Using PET-OMat-S as implemented in UPET 0.3.1, we obtain the minimum optical phonon frequency and volume per atom of 11 crystals that contain magnesium, shown in the table.

```
crystal,min. optical phonon at Γ (cm⁻¹),volume per atom (Å³)
Mg4CdCoO6 (P-3m1),75.7,10.329
MgZnCr2O8 (P2),20.8,10.397
MgV2GeO8 (Amm2),-165.0,11.869
MgCoO2 (Pmc2_1),98.5,12.266
MgCdCo2O4 (Pm),62.5,13.364
MgInPd2 (Heusler),97.2,17.098
MgSnN2 (Ima2),-202.5,17.315
MgCuPBr (P4/mmm),50.8,18.742
Mg2BeCd2HgS6 (Pm),27.1,22.982
Mg2SbBr (R-3m),-55.9,27.135
MgZnCd2Te4 (Amm2),29.2,34.117
```

We find no clear connection between the minimum optical phonon frequency and the volume per atom of these crystals. Separating the 5 crystals that contain oxygen from the rest gives mean values of volume per atom of 11.645 Å³ and 22.898 Å³, respectively. The volume per atom ranges from 10.329 Å³ for Mg4CdCoO6 to 34.117 Å³ for MgZnCd2Te4.

A negative frequency in this table stands for an imaginary mode and indicates that the crystal is not stable in the structure considered.